We use VASP 6.6.1 with r2SCAN to calculate the density of states near the Fermi level and work function of 10 films with (101) faces. The table shows the results. The calculations use crystal structures that we relax beforehand with PBEsol.

```
crystal,crystal structure,film,DOS within 0.2 eV of the Fermi level (states/eV per atom),work function (eV)
YB2C2(101),P4/mbm,7.3 Å,0.2,3.396
WSi2(101),I4/mmm,14.8 Å,0.3,5.133
AlNiRuSi3(101),–,"13 Å, Al at the surface",0.4,4.329
SrCo2P2(101),I4/mmm,7.1 Å,0.5,4.224
MnAl(101),P4/mmm,12.8 Å,0.6,4.694
FeBi2(101),I4/mcm,4.4 Å,0.6,3.874
NbRh(101),–,"11 Å, Nb at the surface",0.7,4.271
HfTi3Pd2(101),–,"12 Å, Hf at the surface",0.8,3.273
TlNi2S2(101),I4/mmm,7.1 Å,0.9,4.903
BaRh2As2(101),I4/mmm,3.8 Å,1.1,4.370
```

For this set of crystals, knowing the density of states near the Fermi level tells us little about the work function. The highest density of states near the Fermi level we find is that of BaRh2As2(101), 1.1 states/eV per atom, and the lowest density of states near the Fermi level is that of YB2C2(101), 0.2 states/eV per atom.